**How crystals of space group P4/mmm compare in volume per atom, density and net spin moment per atom**

VASP calculations at the PBEsol level supplied the volume per atom, density and net spin moment per atom of the 16 crystals of space group P4/mmm collected here.

| crystal | volume per atom (Å³) | density (g/cm³) | net moment per atom (μB) |
|---|---|---|---|
| Ba2MnCdO4 | 17.0 | 6.2 | 0.0 |
| CaNiO2 | 11.1 | 4.9 | 0.1 |
| ZrVGe2 | 17.8 | 6.7 | 0.1 |
| CoCu6Pt | 11.8 | 11.2 | 0.2 |
| TaVP2 | 14.9 | 8.2 | 0.2 |
| MnAl4Ni3 | 11.9 | 5.9 | 0.2 |
| CoRuBi2O6 | 11.6 | 9.6 | 0.3 |
| FePb2BiO6 | 13.6 | 9.5 | 0.4 |
| Ba2TaFeO6 | 13.1 | 7.7 | 0.4 |
| ScInCo6N2 | 10.9 | 8.3 | 0.5 |
| MnFePb2O6 | 11.2 | 9.2 | 0.6 |
| MnGa2Ru | 13.2 | 9.3 | 0.6 |
| MgMnO2 | 10.1 | 4.6 | 0.8 |
| CoNi3 | 10.5 | 9.3 | 0.9 |
| Zn2Fe6SeC | 13.2 | 7.0 | 1.2 |
| Eu2ZnCd | 26.0 | 7.7 | 3.5 |

As far as this table goes, volume per atom and net spin moment per atom appear unrelated. The largest net spin moment per atom in the table belongs to Eu2ZnCd, at 3.5 μB, and the smallest net spin moment per atom to Ba2MnCdO4, at 0.0 μB.